**Table of density of states near the Fermi level and work function for films that contain titanium**

The table lists the density of states near the Fermi level and work function of 13 films that contain titanium. All values were calculated with LDA in CP2K. The geometries used here were relaxed with another method, PBEsol.

| crystal | crystal structure | film | DOS within 0.2 eV of the Fermi level (states/eV per atom) | work function (eV) |
|---|---|---|---|---|
| TiNiSi4(11-20) | R-3m | 7.3 Å | 0.481 | 4.703 |
| TiMoN2(10-10) | P-3m1 | 7.4 Å | 0.571 | 4.677 |
| TiNiSi(010) | Pnma | 3.6 Å | 0.895 | 4.621 |
| TiVGe4(110) | F222 | 4.2 Å | 0.591 | 4.615 |
| TiSi2(100) | Cmcm | 5.3 Å | 0.823 | 4.574 |
| Ti2CuAg(110) | P4mm | 6.7 Å | 1.132 | 4.501 |
| TiSiGe(100) | Fdd2 | 6.1 Å | 0.771 | 4.119 |
| TiCoSi(10-10) | P-62m | 15.5 Å | 0.912 | 4.010 |
| ZrTiSi2(100) | P2_1/m | 15.4 Å | 0.521 | 3.881 |
| Ti4CN(100) | I-4m2 | 4.2 Å | 0.806 | 3.712 |
| TiO(10-11) | – | 7 Å, O at the surface | 0.571 | 3.677 |
| YTiGe(100) | P4/nmm | 4.0 Å | 1.786 | 3.299 |
| ZrTi2N3(110) | I4/mmm | 6.5 Å | 0.391 | 3.058 |

The density of states near the Fermi level ranges from 0.391 states/eV per atom for ZrTi2N3(110) to 1.786 states/eV per atom for YTiGe(100). The work function varies without a clear pattern as the density of states near the Fermi level changes. Among the crystals, 3 contain germanium. On average, their density of states near the Fermi level is 1.049 states/eV per atom. The remaining crystals average 0.710 states/eV per atom.